Computed minimum direct gaps for crystals that contain bromine

Calculated with PBE+D3 in CP2K, the minimum direct gaps of 8 crystals that contain bromine are collected in the table below. Relaxation of the crystal structures had been done beforehand with PBEsol. Unlike the other columns, the mean atomic mass comes from the formula rather than from the calculations.

\begin{tabular}{lrrr}
\hline
crystal & structure & mean atomic mass (u) & minimum direct gap (eV) \\
\hline
CsAgPb2Br6 & P4/mmm & 113.46 & 1.3 \\
CsNaPb2Br6 & P4/mmm & 104.97 & 1.4 \\
CsLiPb2Br6 & P4/mmm & 103.37 & 1.4 \\
Cs2Pb2Br3Cl3 & P-4m2 & 102.63 & 1.6 \\
CsPbBr3 & Pnma & 115.96 & 2.9 \\
Na2ZnBr4 & Pnma & 61.57 & 3.8 \\
CsBrF6 & R-3 & 40.85 & 4.1 \\
Na2BrCl & P4/mmm & 40.33 & 4.6 \\
\hline
\end{tabular}

The largest minimum direct gap in the table belongs to Na2BrCl (4.6 eV), the smallest to CsAgPb2Br6 (1.3 eV). Crystals with a higher mean atomic mass mostly have a smaller minimum direct gap. With a mean atomic mass of 115.96 u, CsPbBr3 exceeds CsLiPb2Br6 (103.37 u) in this respect, yet the minimum direct gap of CsPbBr3, 2.9 eV, is larger than that of CsLiPb2Br6, 1.4 eV. On average, the minimum direct gap is 1.7 eV for the 5 crystals that contain lead and 4.2 eV for the rest.